### Calculated Debye temperature, shear modulus, elastic constant C33 and longitudinal speed of sound of crystals of space group P3m1 that contain antimony

The Debye temperature, shear modulus, elastic constant C33 and longitudinal speed of sound shown below were not measured but calculated, with PBEsol in VASP, for 7 crystals of space group P3m1 that contain antimony.

| crystal | elastic Debye temperature (K) | shear modulus (GPa) | C33 (GPa) | longitudinal speed of sound (km/s) |
|---|---|---|---|---|
| In4SbAs2P | 225.2 | 23.54 | 104.3 | 3.940 |
| Al5BSb6 | 283.9 | 29.44 | 128.3 | 4.669 |
| InBSb2 | 214.6 | 21.56 | 133.8 | 3.764 |
| AlGa3SbAs3 | 295.7 | 33.21 | 137.2 | 4.632 |
| Al4SbAs2P | 364.2 | 35.73 | 142.1 | 5.701 |
| Ga4SbAs2P | 312.8 | 37.70 | 144.5 | 4.742 |
| AgPdSnSb | 208.4 | 26.24 | 152.1 | 3.753 |

There is a clear trend between the Debye temperature and the shear modulus. On the whole, the crystals with a higher Debye temperature also show a higher shear modulus. An exception can be found in In4SbAs2P and AgPdSnSb. With 225.2 K, In4SbAs2P has a higher Debye temperature than AgPdSnSb with 208.4 K, yet its shear modulus (23.54 GPa) is lower than the shear modulus of AgPdSnSb (26.24 GPa).